**Calculated values of elastic constant C33 and longitudinal speed of sound for crystals of three elements**

The table collects the calculated elastic constant C33 and longitudinal speed of sound of 15 crystals of three elements, obtained with PBE as implemented in SIESTA. The column of mean atomic masses is given by the formula of each crystal rather than by the calculations.

```
crystal,structure,mean atomic mass (u),C33 (GPa),longitudinal speed of sound (km/s)
TaNbN2,P-6m2,75,797.7,7.501
TaNbC2,P-3m1,74,640.0,7.001
HfMoN2,P-6m2,76,612.2,6.831
GaCuO2,P6_3/mmc,41,438.4,6.094
SrCdF4,R-3m,46,110.2,4.819
Al2GaAs3,I-4m2,58,100.8,5.416
CuSnP2,I-42d,61,94.0,4.600
Li6SeC,P-6m2,17,87.3,5.506
AlIn2As3,I-4m2,80,79.0,4.397
AlAgS2,I-42d,50,73.1,4.635
AlAgTe2,I-42d,98,64.3,3.811
AlAgSe2,I-42d,73,60.5,3.960
KNaH2,P4/mmm,16,34.8,5.005
KTlBr2,P-3m1,101,33.7,2.497
KTlI2,P-3m1,124,25.3,2.199
```

Crystals with a higher longitudinal speed of sound tend to have a higher elastic constant C33 as well. An exception to this tendency is provided by KNaH2 and AlIn2As3: KNaH2 has the higher longitudinal speed of sound of the two (5.005 km/s against 4.397 km/s), yet its elastic constant C33 (34.8 GPa) is lower than that of AlIn2As3 (79.0 GPa). The elastic constant C33 is highest for TaNbN2 (797.7 GPa) and lowest for KTlI2 (25.3 GPa).